# Computed distance to the site's neighbours and change in volume per atom for point defects in crystals that contain yttrium

What follows are the calculated distance to the site's neighbours and change in volume per atom of 12 point defects in crystals that contain yttrium. The method was SevenNet-l3i5, and the program was SevenNet.

| crystal | crystal structure | defect | mean distance to neighbours (Å) | change in volume (%) |
|---|---|---|---|---|
| Li6LaYBi4 | P2/m | Ge-doped, cell of 24 atoms | 2.9923 | -2.6 |
| YMgCu | P-62m | 16.7% Lu | 3.1417 | -0.9 |
| YScInN3 | I4mm | Ti-doped, cell of 30 atoms | 2.2226 | -0.5 |
| Y4Ge3 | I-43d | 8.33% As | 3.0893 | -0.2 |
| Ca2Y2As2C | P-6m2 | 12.5% Se | 2.9812 | -0.1 |
| YAuO2 | P6_3/mmc | F-doped, −1.5% biaxial strain in the (0001) plane, cell of 32 atoms | 2.3356 | 0.2 |
| YTaO4 | C2/c | Nb-doped, cell of 24 atoms | 1.9186 | 0.3 |
| YScO3 | R32 | N-doped, cell of 30 atoms | 2.2503 | 0.4 |
| YSc2Al2InN6 | P1 | 16.7% C | 2.1882 | 0.5 |
| LaYCuAuO4 | P-6m2 | Ag-doped, cell of 48 atoms | 2.0388 | 0.7 |
| Y2Si3N4O3 | P-42_1m | Ge-doped, cell of 48 atoms | 1.8414 | 1.0 |
| LuYO3 | P3m1 | Ca-doped, cell of 30 atoms | 2.2971 | 1.2 |

The change in volume per atom and the distance to the site's neighbours mostly pull in opposite directions. A larger change in volume per atom usually comes with a smaller distance to the site's neighbours. The tendency does not hold for Ca-doped LuYO3 and Nb-doped YTaO4. Of the two, Ca-doped LuYO3 has the larger change in volume per atom, at 1.2 % compared with 0.3 %. But its distance to the site's neighbours of 2.2971 Å is larger than the 1.9186 Å of Nb-doped YTaO4.

Among the crystals, 6 contain oxygen. Their mean change in volume per atom is 0.6 %, compared with -0.6 % for the others. Of all the crystals here, Ca-doped LuYO3 has the largest change in volume per atom, at 1.2 %. Ge-doped Li6LaYBi4 has the smallest, at -2.6 %.